**Electron affinity and minimum direct gap across films with (11-20) faces**

Below are 20 films with (11-20) faces. The electron affinity and minimum direct gap shown for them are HSEsol results from VASP 6.6.1. Before these calculations, the crystal structures had been relaxed. The method for that was PBEsol.

| crystal | crystal structure | film | electron affinity (eV) | minimum direct gap (eV) |
|---|---|---|---|---|
| KBrO3(11-20) | R3m | 5.9 Å | 1.7 | 6.093 |
| KNaI2(11-20) | R-3m | 4.7 Å | 1.8 | 4.614 |
| NaBeAs(11-20) | P6_3/mmc | 3.8 Å | 2.4 | 2.432 |
| MgZnNF(11-20) | P-6m2 | 5.3 Å | 2.9 | 2.581 |
| AlGaPN(11-20) | P3m1 | 3.5 Å | 3.0 | 3.404 |
| Ge(11-20) | P6_3/mmc | 8.0 Å, H-capped | 3.1 | 2.324 |
| SnPbSeS(11-20) | R3m | 4.2 Å | 3.3 | 2.022 |
| ScTlSe2(11-20) | R-3m | 7.8 Å | 3.3 | 2.314 |
| Si3Sn(11-20) | R3m | 8.1 Å, H-capped | 3.4 | 1.716 |
| Si5Sn(11-20) | P3m1 | 7.9 Å, H-capped | 3.4 | 1.745 |
| Cd3TeSe2(11-20) | P3m1 | 4.4 Å | 3.4 | 2.728 |
| GaInAs2(11-20) | R3m | 8.3 Å | 3.7 | 1.667 |
| GaIn2As3(11-20) | P3m1 | 8.4 Å | 3.8 | 1.596 |
| Cd2HgTe2Se(11-20) | P3m1 | 6.8 Å | 3.9 | 1.895 |
| AlIn2AsP2(11-20) | P3m1 | 8.2 Å | 3.9 | 2.146 |
| Hg2SeS(11-20) | P3m1 | 6.4 Å | 4.3 | 1.986 |
| Al2AsP(11-20) | R3m | 15.8 Å | 4.3 | 2.161 |
| Al2SbP(11-20) | P3m1 | 6.1 Å | 4.5 | 1.448 |
| Zn3CdO4(11-20) | P3m1 | 8.2 Å | 4.6 | 2.406 |
| Ga3SbAs2(11-20) | P3m1 | 6.2 Å | 4.7 | 0.962 |

Put the electron affinity next to the minimum direct gap. Where the electron affinity is larger, the minimum direct gap is mostly smaller. Compare Zn3CdO4(11-20) with Si3Sn(11-20). The electron affinity is 4.6 eV for Zn3CdO4(11-20) and 3.4 eV for Si3Sn(11-20). The minimum direct gap is 2.406 eV for Zn3CdO4(11-20) and 1.716 eV for Si3Sn(11-20). So here the trend breaks, since the minimum direct gap of Zn3CdO4(11-20) is larger.

Likewise for Al2AsP(11-20) compared with Si5Sn(11-20). The larger electron affinity belongs to Al2AsP(11-20), with 4.3 eV against 3.4 eV. Its minimum direct gap should then follow the tendency. Instead it is larger, with 2.161 eV against 1.745 eV for Si5Sn(11-20). In the table, KBrO3(11-20) has the largest minimum direct gap. That value is 6.093 eV. At the other end sits Ga3SbAs2(11-20), with 0.962 eV.